Here you find 14 point defects in crystals that contain silicon with their change in volume per atom and distance to the site's neighbours, all calculated with PBEsol using VASP 6.6.1.

| crystal | crystal structure | defect | change in volume (%) | mean distance to neighbours (Å) |
|---|---|---|---|---|
| SiC | P3m1 | 20% B | 4.048 | 2.01 |
| CoSi2 | fluorite | Au-doped, cell of 24 atoms | 3.836 | 2.50 |
| Ni7Si4 | P-6m2 | Pt-doped, cell of 33 atoms | 1.946 | 2.32 |
| FeSi | P2_13 | Al-doped, cell of 32 atoms | 0.584 | 2.55 |
| TaNbSi2 | Pmm2 | 12.5% Ga | 0.172 | 2.84 |
| SiC5 | P3m1 | N-doped, +0.75% biaxial strain in the (0001) plane, cell of 54 atoms | -0.098 | 1.78 |
| CaSi | Cmcm | 12.5% Ga | 1.423 | 2.49 |
| CoMoSi | half-Heusler | 25% Ru | 3.705 | 2.47 |
| ZnSiN2 | R-3m | Al-doped, cell of 28 atoms | 0.391 | 2.11 |
| TiSiC2 | R3m | N-doped, cell of 28 atoms | -0.649 | 1.94 |
| Co3NiSi8 | Pm-3m | Al-doped, cell of 24 atoms | 4.194 | 2.49 |
| Sr2Si | Pnma | 12.5% P | -1.006 | 3.36 |
| Si9Ge | Cm | Ga-doped, cell of 30 atoms | 0.385 | 2.39 |
| Be4NiSi | F-43m | Al-doped, cell of 24 atoms | 5.589 | 2.27 |

No crystal in the table has a distance to the site's neighbours above that of Sr2Si with 12.5% P (3.36 Å) or below that of N-doped SiC5 (1.78 Å). I find no clear connection between distance to the site's neighbours and change in volume per atom among these crystals. I find Au-doped CoSi2 and Al-doped FeSi nearly matched in distance to the site's neighbours (2.50 Å, 2.55 Å), while their change in volume per atom values (3.836 %, 0.584 %) are clearly different. A mean distance to the site's neighbours of 1.91 Å holds for the 3 crystals that contain carbon, and one of 2.53 Å for all others.